### Calculated band gaps of crystals of space group R-3c

For 7 crystals of space group R-3c, the table gives the band gaps as calculated with r2SCAN+rVV10. The calculations were run in VASP. The crystal structures used here were relaxed beforehand with PBEsol. The mean atomic mass in the table is not a result of the calculations. It follows directly from the chemical formula.

| crystal | band gap (eV) | mean atomic mass (u) |
|---|---|---|
| In2O3 | 1.8 | 55.53 |
| NaSe3N | 0.0 | 54.78 |
| Fe2S3 | 0.0 | 41.57 |
| Ga2O3 | 3.4 | 37.49 |
| InBO3 | 3.6 | 34.73 |
| Cr2O3 | 2.5 | 30.40 |
| Al2O3 | 7.0 | 20.39 |

As a general tendency, the band gap and the mean atomic mass move in opposite directions: crystals whose band gap is larger usually have a lower mean atomic mass. Fe2S3 and In2O3 are one counterexample. The band gap of In2O3 (1.8 eV) is larger than that of Fe2S3 (0.0 eV), but the mean atomic mass of In2O3 (55.53 u) is higher than that of Fe2S3 (41.57 u). The series Al2O3 7.0 eV, Ga2O3 3.4 eV, In2O3 1.8 eV differs only in one element, taken further down the same group each time. Along it, the band gap decreases at every step.